The following table gives 11 indium-doped crystals together with their change in volume per atom and distance to the site's neighbours, as obtained from PET-OMat-S calculations run in UPET.

\begin{tabular}{lrrrr}
\hline
crystal & crystal structure & defect & change in volume (\%) & mean distance to neighbours (Å) \\
\hline
AlAg & R-3m & In-doped, cell of 32 atoms & 1.538 & 2.954 \\
Au2Pb & cubic Laves & In-doped, cell of 24 atoms & 1.216 & 2.840 \\
AlCu & C2/m & In-doped, cell of 30 atoms & 1.734 & 2.826 \\
Si4Ge & Imma & In-doped, cell of 30 atoms & 1.773 & 2.552 \\
Si7Sn & R3m & In-doped, cell of 32 atoms & -0.184 & 2.538 \\
Mg3CdF8 & Cmcm & In-doped, cell of 24 atoms & 6.383 & 2.233 \\
TaSiC2 & P6\_3mc & In-doped, cell of 32 atoms & 3.123 & 2.199 \\
GeSiC2 & P-4m2 & In-doped, cell of 32 atoms & 2.348 & 2.166 \\
AlN & wurtzite & In-doped, cell of 36 atoms & 2.451 & 2.120 \\
ZrTi2Pb3O9 & P4mm & In-doped, cell of 30 atoms & 5.506 & 2.068 \\
Hf2GeO6 & C222 & In-doped, cell of 36 atoms & 3.118 & 2.042 \\
\hline
\end{tabular}

The distance to the site's neighbours ranges from 2.042 Å for In-doped Hf2GeO6 up to 2.954 Å for In-doped AlAg. The distance to the site's neighbours runs against the change in volume per atom here. In most pairs of crystals, the one with the larger change in volume per atom has the smaller distance to the site's neighbours.

One exception is worth pointing out: In-doped Mg3CdF8 has a larger change in volume per atom than In-doped AlN (6.383 % against 2.451 %), but its distance to the site's neighbours is larger, 2.233 Å compared with 2.120 Å. Averaged over the 3 crystals that contain aluminium, the distance to the site's neighbours is 2.633 Å. For the remaining crystals the average is 2.330 Å.